**Worked example: mean nearest-neighbour distance, density of states near the Fermi level and density of crystals of space group P6/mmm**

Using GPAW with PBEsol, mean nearest-neighbour distance, density of states near the Fermi level and density were computed for 8 crystals of space group P6/mmm, and these values make up the table below.

```
crystal  mean nearest-neighbour distance (Å)  DOS within 0.2 eV of the Fermi level (states/eV per atom)  density (g/cm³)
YNi5                                  2.4586                                                      1.019            8.117
PtGe2                                 2.6791                                                      0.675           11.324
LaPd2                                 2.7952                                                      0.615            8.925
TlSb2                                 3.1647                                                      0.492            9.033
TlBi2                                 3.2765                                                      0.477           11.316
TlAs2                                 2.9377                                                      0.440            8.942
AgPt3B                                2.2549                                                      0.335           16.295
CsC8                                  1.6343                                                      0.222            3.036
```

Plotted against each other, mean nearest-neighbour distance and density of states near the Fermi level would show no clear trend in this table. Along TlAs2 0.440 states/eV per atom, TlSb2 0.492 states/eV per atom, TlBi2 0.477 states/eV per atom, where one element moves down its group, the density of states near the Fermi level does not change steadily in one direction.